**Outward shift of the neighbours and maximum shift of a host atom calculated for point defects in crystals that contain selenium**

Calculated values of the outward shift of the neighbours and maximum shift of a host atom for 13 point defects in crystals that contain selenium are summarized below. The calculations used CHGNet 0.3.0+D3(BJ) as implemented in the chgnet package.

```
crystal	crystal structure	defect	mean outward shift of neighbours (Å)	max. shift of a host atom (Å)
BeSe	zinc blende	Se vacancy, cell of 53 atoms	0.292	0.29
GaIn3TeSe3	P3m1	In-on-Ga antisite, cell of 32 atoms	0.155	0.49
ZrSe2	CdI2 type	Se vacancy, cell of 26 atoms	0.150	0.15
HfSe2	CdI2 type	Se vacancy, −0.75% biaxial strain in the (0001) plane, cell of 26 atoms	0.127	0.13
WSeS	P6_3mc	S-on-W antisite, cell of 24 atoms	0.104	0.12
BaSe	I4/mmm	Ba vacancy, −0.75% biaxial strain in the (001) plane, cell of 31 atoms	0.083	0.10
GeSnSeS3	P3m1	Ge-on-Se antisite, cell of 24 atoms	0.073	0.25
W2SeS3	–	Se-on-S antisite (site 2 of 3), sheet, cell of 36 atoms	0.007	0.03
W2Se3S	P3m1	Se vacancy (site 3 of 3), cell of 23 atoms	0.005	0.04
Mo2Se3S	P3m1	Mo vacancy (next to 3 S and 3 Se), cell of 23 atoms	-0.035	0.06
Sb4Te3Se3	C2/m	Se-on-Te antisite (6-fold site), cell of 30 atoms	-0.117	0.17
In4TeSeS2	P3m1	S-on-Te antisite (site 1 of 2), cell of 48 atoms	-0.203	0.20
Ga2In2Se3S	R3m	Ga vacancy (next to 1 In and 3 S), cell of 31 atoms	-0.355	0.57
```

The values of the maximum shift of a host atom span a range between the Se-on-S antisite in W2SeS3, at 0.03 Å, and the Ga vacancy in Ga2In2Se3S, at 0.57 Å. The outward shift of the neighbours does not follow the maximum shift of a host atom in any evident way here. The 3 crystals that contain indium have a mean maximum shift of a host atom of 0.42 Å, the others one of 0.13 Å.